For 10 point defects in crystals that contain ruthenium, the change in volume per atom, distance to the site's neighbours and density of states near the Fermi level were calculated with PBEsol, using VASP 6.6.1, and are collected in the table below.

| crystal | crystal structure | defect | change in volume (%) | mean distance to neighbours (Å) | DOS within 0.4 eV of the Fermi level (states/eV per atom) |
|---|---|---|---|---|---|
| TaRu3 | Cu3Au type | V-doped, cell of 32 atoms | −0.9 | 2.665 | 1.08 |
| Ru4AsP | P4mm | Ge-doped, cell of 24 atoms | −0.1 | 2.579 | 1.01 |
| RuWN | P4/nmm | 12.5% C | 0.7 | 2.049 | 0.61 |
| ZrRuP | Pnma | 12.5% O | −1.0 | 2.614 | 0.58 |
| Al2NiRu | P4/mmm | 25% Fe | −0.4 | 2.689 | 0.50 |
| RuMo7N8 | P-3m1 | 4.76% Nb | 0.3 | 2.210 | 0.48 |
| LaRu2Si2 | I4/mmm | As-doped, cell of 25 atoms | 0.4 | 2.424 | 0.47 |
| CoRuSi2 | P4/mmm | Ga-doped, cell of 32 atoms | 0.5 | 2.670 | 0.46 |
| RuB2 | Pmmn | Co-doped, cell of 24 atoms | −1.6 | 2.116 | 0.31 |
| Ru5Si4Ge | R-3m | 8.33% Al | 0.1 | 2.562 | 0.17 |

In this table, the distance to the site's neighbours and the change in volume per atom show no clear relation to each other. If we take only the 3 crystals that contain silicon, the mean change in volume per atom is 0.3 %. The crystals outside this group give a mean of −0.4 %. With 0.7 %, the change in volume per atom of RuWN with 12.5% C is the largest in the table. The change in volume per atom of Co-doped RuB2, −1.6 %, is the smallest.